## Computed values: maximum atomic spin moment and density of states near the Fermi level of crystals that contain cobalt

Below are 7 crystals that contain cobalt. For each, the maximum atomic spin moment and density of states near the Fermi level were calculated. The calculations used LDA in PySCF. Relaxation of the structures was done first, with PBE.

| crystal | structure | max. spin moment of an atom (μB) | DOS within 0.2 eV of the Fermi level (states/eV per atom) |
|---|---|---|---|
| VFeCoGe | F-43m | 1.03 | 0.53 |
| Cr3Co3Bi2 | P-6m2 | 1.03 | 1.12 |
| CoRu | CsCl type | 1.41 | 1.86 |
| LaCo5 | P6/mmm | 1.51 | 1.66 |
| CoRu | P-3m1 | 1.53 | 1.05 |
| CoAgO2 | P4/mmm | 2.65 | 1.08 |
| GdCo5 | P6/mmm | 6.80 | 1.63 |

The density of states near the Fermi level ranges from 0.53 states/eV per atom for VFeCoGe to 1.86 states/eV per atom for CoRu (CsCl type). The maximum atomic spin moment and the density of states near the Fermi level are not clearly related here. Compare LaCo5 and CoRu (P-3m1). Their maximum atomic spin moment is close, at 1.51 μB and 1.53 μB. Their density of states near the Fermi level is far apart, at 1.66 states/eV per atom and 1.05 states/eV per atom.